### Table of c-axis product of resistivity and mean free path, density and formation energy: crystals of space group P3m1

Using the unnamed code at the r2SCAN level, I obtained the c-axis product of resistivity and mean free path, density and formation energy of 11 crystals of space group P3m1, as listed below.

```
crystal	c-axis product of resistivity and mean free path (×10⁻¹⁶ Ω m²)	density (g/cm³)	formation energy (eV/atom)
Ti2AlRu	24.60	5.9	-0.2742
Nb2CN	6.24	6.4	-0.4812
CuAgSn2	8.75	8.2	0.2780
AlWN2	7.80	9.0	-0.7326
Zr2TaC2N	16.67	9.2	-1.2014
TaNb2MoC2	15.61	9.9	-0.5381
InAu2SnSb	9.56	10.2	-0.0685
InAgAuPd	13.64	10.6	-0.1581
Hf2NbC2N	25.34	11.4	-1.2312
HfWSi	43.75	12.2	0.0654
TaWN	5.64	16.4	-0.3706
```

I find the largest c-axis product of resistivity and mean free path for HfWSi (43.75 ×10⁻¹⁶ Ω m²) and the smallest for TaWN (5.64 ×10⁻¹⁶ Ω m²). Sorting the crystals by density does not bring their c-axis product of resistivity and mean free path into any recognisable order.